Films with (111) faces: computed mean nearest-neighbour distance and work function

The following table holds the mean nearest-neighbour distance and work function of 17 films with (111) faces. All values come from calculations with PBEsol in VASP.

| crystal | crystal structure | film | mean nearest-neighbour distance (Å) | work function (eV) |
|---|---|---|---|---|
| TiNi2Si3(111) | – | 12 Å, Ti at the surface | 2.32 | 3.374 |
| Fe7Co2(111) | – | 7 Å, Co at the surface | 2.33 | 4.498 |
| Ni(111) | fcc | 16.0 Å | 2.44 | 5.208 |
| FeCo(111) | – | 8 Å, Fe at the surface | 2.44 | 5.249 |
| Al2Pt(111) | antifluorite | 3.4 Å | 2.47 | 4.250 |
| Ru(111) | fcc | 4.4 Å | 2.50 | 5.138 |
| Ir3Mo(111) | Cu3Au type | 4.4 Å | 2.57 | 5.269 |
| Al2Au(111) | antifluorite | 10.4 Å | 2.58 | 4.268 |
| Cu3Au3Pd2(111) | – | 9 Å, Cu at the surface | 2.62 | 4.750 |
| Al3Rh(111) | Cu3Au type | 13.3 Å | 2.62 | 4.371 |
| Al3Ir(111) | Cu3Au type | 6.7 Å | 2.66 | 4.522 |
| NiAu3(111) | Cu3Au type | 9.1 Å | 2.72 | 5.311 |
| Au(111) | – | 13 Å, Au at the surface | 2.74 | 5.064 |
| HfAl3(111) | Cu3Au type | 16.4 Å | 2.83 | 4.428 |
| In4Au3Sn2(111) | – | 11 Å, Sn at the surface | 2.83 | 4.230 |
| LuGa3(111) | Cu3Au type | 7.2 Å | 2.84 | 4.164 |
| MgAg3(111) | Cu3Au type | 9.4 Å | 2.85 | 4.395 |

Comparing the work function with the mean nearest-neighbour distance, we see no consistent pattern. NiAu3(111) has the largest work function in the table (5.311 eV), and TiNi2Si3(111) has the smallest work function (3.374 eV). The work function barely separates Fe7Co2(111) (4.498 eV) from HfAl3(111) (4.428 eV), while the mean nearest-neighbour distance does: 2.33 Å against 2.83 Å.